For 8 crystals that contain iridium, the density of states near the Fermi level and formation energy were calculated with PBE, using GPAW 26.7.0. The results are given in the following table. The mean atomic mass in the table is not a result of the calculations. It follows directly from the chemical formula.

```
crystal	structure	DOS within 0.2 eV of the Fermi level (states/eV per atom)	formation energy (eV/atom)	mean atomic mass (u)
ZrIrSi2	Pmn2_1	0.4	-0.711	84.9
TiAlCoIr	Pmmm	0.5	-0.697	81.5
CoIrSi2	Pmc2_1	0.3	-0.593	76.8
NiIr2Si6	P-3m1	0.2	-0.440	68.0
NiPd2IrGe2	P-4m2	0.4	-0.390	101.5
IrMo	Pmma	0.7	-0.332	144.1
GaIr2As	P-6m2	0.4	-0.183	132.3
Ir6Si2Ge	P-62m	0.9	-0.147	142.5
```

In general, the mean atomic mass is higher where the formation energy is higher. NiIr2Si6 and ZrIrSi2 do not follow the tendency. The formation energy is -0.440 eV/atom for NiIr2Si6 and -0.711 eV/atom for ZrIrSi2, so higher for NiIr2Si6, while the mean atomic mass of NiIr2Si6 (68.0 u) is lower than that of ZrIrSi2 (84.9 u). Of all entries, Ir6Si2Ge has the highest formation energy (-0.147 eV/atom) and ZrIrSi2 the lowest (-0.711 eV/atom).